The table below lists the maximum shift of a host atom, maximum atomic spin moment and gap between filled and empty levels of 7 point defects in crystals that contain phosphorus. All values were calculated with PBE+D3(BJ) in VASP 6.6.1.

| crystal | crystal structure | defect | max. shift of a host atom (Å) | max. spin moment of an atom (μB) | gap between filled and empty levels (eV) |
|---|---|---|---|---|---|
| Al2GaB3P3N3 | P-62m | P vacancy, cell of 35 atoms | 0.1 | 0.090 | 0.000 |
| NiPS3 | C2/m | S-on-Ni antisite, cell of 30 atoms | 0.6 | 1.102 | 0.045 |
| AlBPN | P-6m2 | P vacancy, cell of 47 atoms | 0.3 | 0.066 | 0.000 |
| GaBPN | P-6m2 | P vacancy, cell of 35 atoms | 0.1 | 0.089 | 0.000 |
| PI3 | R-3 | I vacancy, cell of 31 atoms | 0.4 | 0.330 | 0.664 |
| ZrPCl | P3m1 | Cl vacancy, +0.8% biaxial strain in the (0001) plane, cell of 26 atoms | 0.1 | 0.082 | 0.000 |
| ZnCdP2S6 | C2 | P-on-S antisite (site 2 of 3), cell of 30 atoms | 0.1 | 0.220 | 0.000 |

Among these crystals, the maximum atomic spin moment is largest for the S-on-Ni antisite in NiPS3 and smallest for the P vacancy in AlBPN, with values of 1.102 μB and 0.066 μB respectively. The table suggests a connection between maximum atomic spin moment and gap between filled and empty levels. Crystals with a larger maximum atomic spin moment usually show a larger gap between filled and empty levels as well.

The trend does not hold for the S-on-Ni antisite in NiPS3 and the I vacancy in PI3. Although the maximum atomic spin moment of the S-on-Ni antisite in NiPS3 is larger (1.102 μB compared with 0.330 μB), its gap between filled and empty levels of 0.045 eV is smaller than the 0.664 eV of the I vacancy in PI3. If we separate the 3 crystals that contain boron from the rest, we find an average maximum atomic spin moment of 0.082 μB for this group and 0.434 μB for the remaining crystals.